## Crystals of space group P-3m1: elastic constant C13 and Poisson's ratio

For 6 crystals of space group P-3m1, the elastic constant C13 and Poisson's ratio given below were calculated at the PET-MAD-S 1.6 level using UPET 0.3.1.

```
crystal    C13 (GPa)  Poisson's ratio
Cs4PdPtC4         10           0.3461
SrAl2Ga2          36           0.3152
Sn3SeS2           42           0.2820
Ge3SeS2           42           0.2386
Pb3SeS2           43           0.2933
Hf2MoN3          172           0.3252
```

Among the crystals listed, Hf2MoN3 has the highest elastic constant C13 (172 GPa) and Cs4PdPtC4 the lowest (10 GPa). Comparing elastic constant C13 with Poisson's ratio across the table reveals no clear trend.